The table lists the minimum direct gaps of 9 crystals that contain germanium, calculated with PBE in SIESTA. The mean atomic mass is not a result of the calculations but follows directly from the chemical formula.

```
crystal,structure,mean atomic mass (u),minimum direct gap (eV)
Si5GeN8,I-4,23,3.682
ZrGeO3,Amm2,42,3.011
HfGeO3,Amm2,60,2.961
GeSnO3,Amm2,48,1.885
HfSi2GeO8,I-4m2,36,1.106
Ge2TeS,Cm,76,0.734
Ca4GeBr4,P-43m,61,0.480
SiGe,Pnma,50,0.314
Sr6SiGeO2,Pmma,66,0.241
```

In most cases, the mean atomic mass is lower where the minimum direct gap is larger. HfGeO3 and HfSi2GeO8 depart from this tendency. HfGeO3 has the larger minimum direct gap (2.961 eV against 1.106 eV), yet its mean atomic mass (60 u) is higher than that of HfSi2GeO8 (36 u). Si5GeN8 has the largest minimum direct gap in the table (3.682 eV), and Sr6SiGeO2 the smallest minimum direct gap (0.241 eV).